Table of band gaps, calculated with revPBE in FLEUR, covering 13 crystals that contain gallium. The crystal structures used here come from relaxations done with PBE. Unlike the other columns, the mean atomic mass follows from the formula alone.

```
crystal,mean atomic mass (u),band gap (eV)
AlGaPN (P3m1),35.42,0.000
GaNi (CsCl type),64.21,0.000
GaAuTe2 (I4/mcm),130.47,0.000
MnGa (P4/mmm),62.33,0.000
Ga2AgAu (Heusler),111.07,0.000
AlGaSbAs (Pmm2),73.35,0.190
GaAlSb2 (R3m),85.06,0.216
NbGaC2 (P6_3mc),46.66,0.358
YGa2N3 (Cmcm),45.06,0.701
AlGa4N5 (I-4m2),37.59,1.973
Al2GaN3 (Cm),27.62,3.186
ScAlGaInO6 (R3),35.25,3.245
AlGaO3 (R32),28.94,3.819
```

Where the band gap is larger, the mean atomic mass tends to be lower. Against the trend, GaAlSb2 has a mean atomic mass of 85.06 u, higher than the 35.42 u of AlGaPN, even though its band gap of 0.216 eV is larger than the 0.000 eV of AlGaPN. Taking only the 7 crystals that contain aluminium gives a mean band gap of 1.804 eV. All other entries give 0.176 eV.

Band gaps from revPBE are usually smaller than measured ones.